**Crystals that contain gallium compared by Fermi velocity, mean nearest-neighbour distance and density**

What follows is a table of 6 crystals that contain gallium. For each, the Fermi velocity, mean nearest-neighbour distance and density come from calculations with PBEsol, carried out in VASP 6.6.1.

```
crystal           mean Fermi velocity (×10⁵ m/s)  mean nearest-neighbour distance (Å)  density (g/cm³)
Ca2GaSn (Amm2)                             4.353                                 2.97            4.048
LuScGaAu (F-43m)                           3.816                                 2.96           10.142
Ga2SbCl (R-3m)                             5.564                                 2.84            5.123
GdGa (Cmcm)                                2.895                                 2.81            7.951
TiGaCo2 (P4/mmm)                           2.573                                 2.50            8.203
AlGaCo2 (P4/mmm)                           2.596                                 2.45            7.853
```

Of all the crystals in the table, Ca2GaSn has the largest mean nearest-neighbour distance, at 2.97 Å, and AlGaCo2 has the smallest, at 2.45 Å. There is a general tendency in the table for a higher Fermi velocity to go along with a larger mean nearest-neighbour distance. The tendency does not hold everywhere. Compared with Ca2GaSn, Ga2SbCl has a higher Fermi velocity (5.564 ×10⁵ m/s against 4.353 ×10⁵ m/s) but a smaller mean nearest-neighbour distance (2.84 Å against 2.97 Å).